# Films with (100) faces that contain ruthenium: mean nearest-neighbour distance and surface energy

Here we collect the mean nearest-neighbour distance and surface energy of 8 films with (100) faces that contain ruthenium. Every value was calculated with PET-OMat-S, using UPET.

```
crystal	crystal structure	film	mean nearest-neighbour distance (Å)	surface energy (J/m²)
Fe2Ru(100)	Fmmm	7.2 Å	2.392	2.52
CoRu3(100)	Imm2	4.0 Å	2.467	2.88
Nb7Ru(100)	I4/mmm	6.9 Å	2.753	2.21
TiRuO4(100)	Cmmm	6.5 Å	1.893	0.78
Rh2Ru5(100)	C2/m	13.2 Å	2.609	2.60
Ir2RuSi6(100)	I4/mmm	3.9 Å	2.386	1.19
RuWO4(100)	P-42_1m	7.1 Å	1.929	1.54
RuMo(100)	C2	14.0 Å	2.597	2.59
```

Looking down the mean nearest-neighbour distance column, the largest value belongs to Nb7Ru(100) (2.753 Å) and the smallest to TiRuO4(100) (1.893 Å). As a rule of thumb, the mean nearest-neighbour distance tends to be larger where the surface energy is higher. There are exceptions. Not all crystals follow this pattern. The surface energy is higher for CoRu3(100) (2.88 J/m²) than for Nb7Ru(100) (2.21 J/m²), whereas the mean nearest-neighbour distance of CoRu3(100) (2.467 Å) is smaller than that of Nb7Ru(100) (2.753 Å).